Calculations with r2SCAN in GPAW gave electron affinity, minimum direct gap, ionisation energy and surface energy for 8 films with (0001) faces. The table collects the results.

| crystal | crystal structure | film | electron affinity (eV) | minimum direct gap (eV) | ionisation energy (eV) | surface energy (J/m²) |
|---|---|---|---|---|---|---|
| MgSiO3(0001) | R-3 | 4.6 Å | 0.853 | 3.933 | 4.611 | 1.270 |
| Na3Sb(0001) | P6_3/mmc | 14.3 Å | 1.860 | 1.014 | 2.874 | 0.296 |
| BeF2(0001) | P3_121 | 12.2 Å | 2.198 | 7.971 | 10.149 | 0.949 |
| HfC(0001) | P6_3/mmc | 11.6 Å | 3.523 | 0.533 | 4.044 | 1.741 |
| SiO2(0001) | P3_221 | 5.5 Å | 4.275 | 4.416 | 8.591 | 2.517 |
| In2O3(0001) | R-3c | 12.1 Å | 4.596 | 1.802 | 6.398 | 1.349 |
| GeO2(0001) | P3_221 | 7.6 Å | 5.164 | 3.485 | 8.593 | 0.998 |
| Te(0001) | P3_121 | 6.0 Å | 5.522 | 0.986 | 5.849 | 0.288 |

The minimum direct gap and the ionisation energy tend to rise together in this table. One exception is MgSiO3(0001). Its minimum direct gap of 3.933 eV exceeds the 1.802 eV of In2O3(0001). Its ionisation energy, 4.611 eV, is nevertheless lower than the 6.398 eV of In2O3(0001).